Calculated values, MACE-MPA-0 in MACE 0.3.16: density and volume per atom for 12 crystals with the cubic perovskite structure, one row per crystal. The mean atomic mass is not a result of the calculations. It follows from the formula.

```json
[
  {"crystal": "CsPbI3", "mean atomic mass (u)": 144.2, "density (g/cm³)": 4.54, "volume per atom (Å³)": 52.7},
  {"crystal": "CsCdI3", "mean atomic mass (u)": 125.2, "density (g/cm³)": 4.69, "volume per atom (Å³)": 44.3},
  {"crystal": "KHgI3", "mean atomic mass (u)": 124.1, "density (g/cm³)": 4.69, "volume per atom (Å³)": 43.9},
  {"crystal": "NaCdCl3", "mean atomic mass (u)": 48.4, "density (g/cm³)": 2.82, "volume per atom (Å³)": 28.5},
  {"crystal": "KZnF3", "mean atomic mass (u)": 32.3, "density (g/cm³)": 3.78, "volume per atom (Å³)": 14.2},
  {"crystal": "GeSnO3", "mean atomic mass (u)": 47.9, "density (g/cm³)": 6.00, "volume per atom (Å³)": 13.2},
  {"crystal": "BaVO3", "mean atomic mass (u)": 47.3, "density (g/cm³)": 6.09, "volume per atom (Å³)": 12.9},
  {"crystal": "BaLiH3", "mean atomic mass (u)": 29.5, "density (g/cm³)": 3.84, "volume per atom (Å³)": 12.7},
  {"crystal": "NaTaO3", "mean atomic mass (u)": 50.4, "density (g/cm³)": 6.62, "volume per atom (Å³)": 12.6},
  {"crystal": "PbTiO3", "mean atomic mass (u)": 60.6, "density (g/cm³)": 8.01, "volume per atom (Å³)": 12.6},
  {"crystal": "SrVO3", "mean atomic mass (u)": 37.3, "density (g/cm³)": 5.13, "volume per atom (Å³)": 12.1},
  {"crystal": "LuAlO3", "mean atomic mass (u)": 50.0, "density (g/cm³)": 8.49, "volume per atom (Å³)": 9.8}
]
```

- I get the smallest volume per atom for LuAlO3 (9.8 Å³) and the largest volume per atom for CsPbI3 (52.7 Å³).
- The volume per atom and the density tend to move in opposite directions in this table, although a few rows break the pattern.
- I note CsPbI3 as an exception. Against NaCdCl3, it has the larger volume per atom (52.7 Å³ against 28.5 Å³), while its density is higher (4.54 g/cm³ against 2.82 g/cm³).
- Although CsPbI3 takes more room per atom than NaCdCl3, it comes out denser, because its atoms average 144.2 u while those of NaCdCl3 average 48.4 u.
- CsCdI3 and KZnF3 also go against the trend. CsCdI3 has the larger volume per atom of the two (44.3 Å³ against 14.2 Å³), but its density is higher than that of KZnF3 (4.69 g/cm³ against 3.78 g/cm³).
- The higher density of CsCdI3 comes from its heavier atoms. The mean atomic mass is 125.2 u for CsCdI3 and 32.3 u for KZnF3, which more than makes up for the larger volume per atom of CsCdI3.
- The 3 crystals that contain iodine have a mean volume per atom of 47.0 Å³, the others one of 14.3 Å³.
- Similar volume per atom, different density: BaLiH3 has 12.7 Å³ and 3.84 g/cm³, PbTiO3 has 12.6 Å³ and 8.01 g/cm³.